Each row of the table belongs to one of 9 crystals of two elements and shows its Fermi velocity and density of states near the Fermi level, as FLEUR calculates them with WC+SOC. We use crystal structures that r2SCAN relaxed beforehand.

| crystal | structure | mean Fermi velocity (×10⁵ m/s) | DOS within 0.2 eV of the Fermi level (states/eV per atom) |
|---|---|---|---|
| PtRu | P4/mmm | 4.370 | 1.405 |
| TiAl | P4/mmm | 3.658 | 0.919 |
| InNi | CsCl type | 7.426 | 0.466 |
| NbAl | Cmmm | 5.471 | 0.461 |
| MoP | WC type | 5.980 | 0.409 |
| AuSi | NiAs type | 8.294 | 0.396 |
| TaAl | Cmmm | 5.627 | 0.345 |
| InAg3 | Cu3Au type | 12.285 | 0.300 |
| InCu3 | Cu3Au type | 11.464 | 0.290 |

The lowest Fermi velocity belongs to TiAl (3.658 ×10⁵ m/s), the highest Fermi velocity to InAg3 (12.285 ×10⁵ m/s). Crystals with a higher Fermi velocity mostly have a lower density of states near the Fermi level.

InNi runs against this tendency: its Fermi velocity is higher than that of TaAl (7.426 ×10⁵ m/s against 5.627 ×10⁵ m/s), yet its density of states near the Fermi level is higher (0.466 states/eV per atom against 0.345 states/eV per atom). On average, the Fermi velocity is 10.392 ×10⁵ m/s for the 3 crystals that contain indium and 5.567 ×10⁵ m/s for the rest.